## Results for films that contain platinum: surface energy and mean nearest-neighbour distance

Using MACE 0.3.16 with MACE-MPA-0, I calculated the surface energy and mean nearest-neighbour distance of 12 films that contain platinum, as listed below.

```
crystal          crystal structure    film  surface energy (J/m²)  mean nearest-neighbour distance (Å)
MnPt3(111)              Cu3Au type   4.5 Å                    1.6                                 2.74
PtBiTe(001)                  P2_13  10.1 Å                    0.4                                 2.73
Pt2Ir(001)                    Immm   8.3 Å                    1.9                                 2.70
CoNiPt2(110)                  Pmmm   8.6 Å                    1.8                                 2.59
FeCoPt2(110)                  Pmmm   4.3 Å                    1.7                                 2.58
Pt2Ge(10-10)                 P-62m   5.9 Å                    1.3                                 2.52
Al2NiPt(110)                  Pmmm  10.6 Å                    1.2                                 2.51
MnFeNiPt(11-20)                R3m   4.0 Å                    2.0                                 2.46
MnFe3NiPt(110)                P4mm   3.6 Å                    2.1                                 2.45
PtSi(100)                     Pnma   5.6 Å                    1.4                                 2.39
CoPtSi2(100)                Pmn2_1   8.6 Å                    1.9                                 2.30
CuPtO2(110)                   Pmna   4.9 Å                    1.1                                 1.90
```

MnPt3(111) had the largest mean nearest-neighbour distance in the table (2.74 Å), and CuPtO2(110) had the smallest mean nearest-neighbour distance (1.90 Å). In this table the surface energy and the mean nearest-neighbour distance showed no clear relation.